# Crystals that contain iron: mean nearest-neighbour distance and density

For 15 crystals that contain iron we calculated the mean nearest-neighbour distance and density with SevenNet-0 in SevenNet 0.13.0, and the table collects those values. Keep in mind that the mean atomic mass comes from the formula, not from the calculations.

| crystal | structure | mean atomic mass (u) | mean nearest-neighbour distance (Å) | density (g/cm³) |
|---|---|---|---|---|
| Fe2Sb2O7 | C2/m | 42.5 | 1.95 | 4.834 |
| ScTa2FeO8 | Imm2 | 49.2 | 1.99 | 6.903 |
| NbFeO4 | Cmmm | 35.5 | 2.01 | 5.074 |
| La2AlFeO6 | Fm-3m | 45.7 | 2.07 | 6.489 |
| ScFeAu2O4 | C2/m | 69.8 | 2.07 | 8.520 |
| LaFe2P2 | I4/mmm | 62.5 | 2.39 | 6.532 |
| Fe3Co2Pd | P-3m1 | 65.3 | 2.41 | 8.931 |
| LaMnFeIr2As12 | P-1 | 90.2 | 2.44 | 8.235 |
| FeNi | Fd-3m | 57.3 | 2.52 | 8.416 |
| Fe6SiGe | P4/mmm | 54.5 | 2.53 | 7.707 |
| YFeNi3Pt | P-6m2 | 86.0 | 2.54 | 9.592 |
| Fe2CoNi2Pt3 | Pmm2 | 109.2 | 2.55 | 14.080 |
| RbFe2As2 | I4/mmm | 69.4 | 2.58 | 5.493 |
| FeNiPtIr | P2/m | 125.5 | 2.62 | 15.722 |
| YFePt4 | P-6m2 | 154.2 | 2.70 | 14.348 |

There's a tendency here. Where the density is higher, the mean atomic mass is usually higher as well. Against the trend, Fe6SiGe has a higher density than RbFe2As2, 7.707 g/cm³ against 5.493 g/cm³, and a mean atomic mass that is lower, 54.5 u against 69.4 u. For RbFe2As2, the atoms are heavier than for Fe6SiGe, yet the density is lower. Since density is mean atomic mass over volume per atom, the larger volume per atom of RbFe2As2 (21.0 Å³ compared with 11.7 Å³) accounts for this. Among these crystals, FeNiPtIr has the highest density, 15.722 g/cm³, while Fe2Sb2O7 has the lowest, 4.834 g/cm³. Take the 4 crystals that contain platinum. Their mean density is 13.436 g/cm³. For the remaining crystals it's 7.012 g/cm³.